Calculations with SevenNet at the SevenNet-l3i5 level furnish the density and elastic constant C12 of the 8 crystals of three elements collected in the following table.

```json
[
  {"crystal": "ZnCd2S3", "structure": "I-4m2", "density (g/cm³)": 4.4, "C12 (GPa)": 34.8},
  {"crystal": "Sc2CdTe4", "structure": "I-4", "density (g/cm³)": 4.5, "C12 (GPa)": 17.7},
  {"crystal": "TiGeC2", "structure": "P3m1", "density (g/cm³)": 4.7, "C12 (GPa)": 121.7},
  {"crystal": "Zn5HgTe6", "structure": "P3m1", "density (g/cm³)": 5.8, "C12 (GPa)": 29.8},
  {"crystal": "ScInN2", "structure": "P4/mmm", "density (g/cm³)": 6.3, "C12 (GPa)": 106.8},
  {"crystal": "MnCo2Sb", "structure": "Heusler", "density (g/cm³)": 8.9, "C12 (GPa)": 168.5},
  {"crystal": "HfCrN2", "structure": "P4/mmm", "density (g/cm³)": 10.1, "C12 (GPa)": 193.4},
  {"crystal": "Co3Ni2Pd5", "structure": "P3m1", "density (g/cm³)": 10.2, "C12 (GPa)": 158.1}
]
```

In most cases, the crystal with the higher density of a given pair is also the one with the higher elastic constant C12. Compare Sc2CdTe4 with ZnCd2S3. With 4.5 g/cm³ against 4.4 g/cm³, Sc2CdTe4 has a higher density, yet its elastic constant C12 of 17.7 GPa is lower than the 34.8 GPa of ZnCd2S3. The density ranges from 4.4 g/cm³ for ZnCd2S3 to 10.2 g/cm³ for Co3Ni2Pd5.